Using VASP with r2SCAN, we obtained the change in volume per atom and distance to the site's neighbours of 17 point defects in crystals that contain antimony, listed in the table below.

```
crystal,crystal structure,defect,change in volume (%),mean distance to neighbours (Å)
AlInSbP,R3m,25% Be,-3.406,2.406
Al3In2Sb2As3,R3m,"Si-doped, cell of 30 atoms",-1.930,2.522
SrCuSb,P6_3/mmc,"Se-doped, cell of 24 atoms",-1.336,2.588
In3SbAsP,Cm,25% S,-1.088,2.690
TaNb3Sb2As2,Pmm2,8.33% W,-0.546,2.727
Ga2InSb2As,I-4m2,"Cd-doped, cell of 30 atoms",-0.379,2.752
ScNiSb,half-Heusler,25% Hf,-0.293,2.589
Al4GaSb2As3,R3m,"Sn-doped, cell of 30 atoms",-0.068,2.608
AlIn2SbP2,Imm2,"Sn-doped, cell of 30 atoms",0.056,2.706
CsHgSb,P6_3/mmc,25% Sn,0.413,2.826
AlGa2In2Sb5,R3m,"Cd-doped, cell of 40 atoms",0.490,2.783
AlGa2Sb3,Cm,16.7% Si,0.497,2.638
AlGa4InSb6,P3m1,"Ge-doped, cell of 36 atoms",0.974,2.724
AlInSbAs,P3m1,11.1% Sn,1.030,2.684
In8Sb3As2P3,Pm,6.25% Pb,1.238,2.842
InSb,zinc blende,"Gd-doped, cell of 32 atoms",1.303,2.999
Ga4B2Sb3As3,P3m1,25% Sn,4.553,2.941
```

The table shows a tendency for the change in volume per atom to rise along with the distance to the site's neighbours. An exception appears between Cd-doped Ga2InSb2As (distance to the site's neighbours 2.752 Å, change in volume per atom −0.379 %) and AlGa2Sb3 with 16.7% Si (distance to the site's neighbours 2.638 Å, change in volume per atom 0.497 %). The distance to the site's neighbours is larger for Cd-doped Ga2InSb2As, but its change in volume per atom is smaller.

Another exception appears for TaNb3Sb2As2 with 8.33% W and AlInSbAs with 11.1% Sn. The distance to the site's neighbours of TaNb3Sb2As2 with 8.33% W is larger (2.727 Å against 2.684 Å), while its change in volume per atom of −0.546 % is smaller than the 1.030 % of AlInSbAs with 11.1% Sn. At the top of the distance to the site's neighbours range stands Gd-doped InSb with 2.999 Å. At the bottom stands AlInSbP with 25% Be with 2.406 Å. The 8 crystals that contain aluminium have a mean distance to the site's neighbours of 2.634 Å, the others one of 2.773 Å.